**Calculated density and band gap of crystals of four elements**

Calculations with r2SCAN in VASP supply the density and band gap of 15 crystals of four elements, and these values make up the table below. The column of mean atomic masses is derived from the formulas and not from the calculations.

```
crystal      structure  mean atomic mass (u)  density (g/cm³)  band gap (eV)
Cs2SnBr3Cl3        R3m                    81            3.908           2.32
Zn2PHSe5           P-1                    62            4.053           2.11
Ca2ZrTiO6         I4/m                    32            4.290           3.34
Sc6AlInN8           P2                    33            4.827           1.14
ZnCd2Se2S           Cm                    80            5.197           1.28
BaCaZr2O6        Fm-3m                    46            5.247           3.79
Sr2NbFeO6       P4/mmm                    42            5.507           0.00
Ge2SnTe2Se        P3m1                   100            5.875           0.58
Co2NiPtSi8        C2/m                    50            6.185           0.00
ScTi2AuO6        I-42m                    43            6.595           1.06
Ag2Sb2Te3Se     I4/mmm                   115            7.088           0.00
HfCo2NiSi4          Pm                    58            7.557           0.00
TaMoSi2Ge2        Amm2                    80            8.963           0.00
HfCoIrSi2         Cmme                    97           11.301           0.00
Ta2NbCN2         P-6m2                    82           12.318           0.00
```

If we separate the 4 crystals that contain silicon from the rest, we find a mean band gap of 0.00 eV for them and of 1.42 eV for the others. A general tendency may be observed here: the larger the band gap, the lower, as a rule, the density. Consider, as a counterexample, BaCaZr2O6 and Zn2PHSe5. The band gap is 3.79 eV for BaCaZr2O6 and 2.11 eV for Zn2PHSe5, whereas the density is 5.247 g/cm³ and 4.053 g/cm³, so the density of BaCaZr2O6 is higher despite its larger band gap.